Films with (010) faces: ionisation energy and minimum direct gap

Calculations with RPBE in SIESTA gave the ionisation energy and minimum direct gap of 13 films with (010) faces shown in the table. Structure relaxation was carried out with PBEsol prior to the calculations reported here.

```
crystal	crystal structure	film	ionisation energy (eV)	minimum direct gap (eV)
TiO2(010)	P2_1/c	4.9 Å	6.299	2.9
AlInO3(010)	Cc	12.1 Å	6.371	2.3
Si2GeC(010)	Cm	6.8 Å	4.809	0.5
PbSO3(010)	P2_1/m	5.3 Å	5.905	3.5
NbGaO4(010)	Cmmm	6.7 Å	7.005	2.9
Sc2AlN3(010)	C2/c	9.3 Å	3.697	1.2
ZnGeN2(010)	P2_1/c	6.4 Å	5.604	1.7
NbVO5(010)	Cm	5.6 Å	6.199	1.9
HfSnO4(010)	P2_1/m	3.5 Å	7.514	3.0
ScInN2(010)	Pna2_1	7.0 Å	3.987	2.0
AgPS3(010)	C2/m	13.5 Å	5.122	1.6
MgZn3O4(010)	Cm	4.9 Å	5.312	2.2
GeSn2N4(010)	P2_1/m	8.3 Å	5.383	0.2
```

Among the crystals listed, minimum direct gap is largest for PbSO3(010) and smallest for GeSn2N4(010), with 3.5 eV and 0.2 eV respectively. Ionisation energy and minimum direct gap tend to rise together across the table. One exception: ionisation energy is 5.383 eV for GeSn2N4(010) and 3.987 eV for ScInN2(010), while minimum direct gap is 0.2 eV for GeSn2N4(010) and 2.0 eV for ScInN2(010), so the minimum direct gap of GeSn2N4(010) is smaller despite its higher ionisation energy. With ionisation energy values of 5.312 eV and 5.383 eV, MgZn3O4(010) and GeSn2N4(010) are close in ionisation energy. Their minimum direct gap differs clearly: 2.2 eV against 0.2 eV.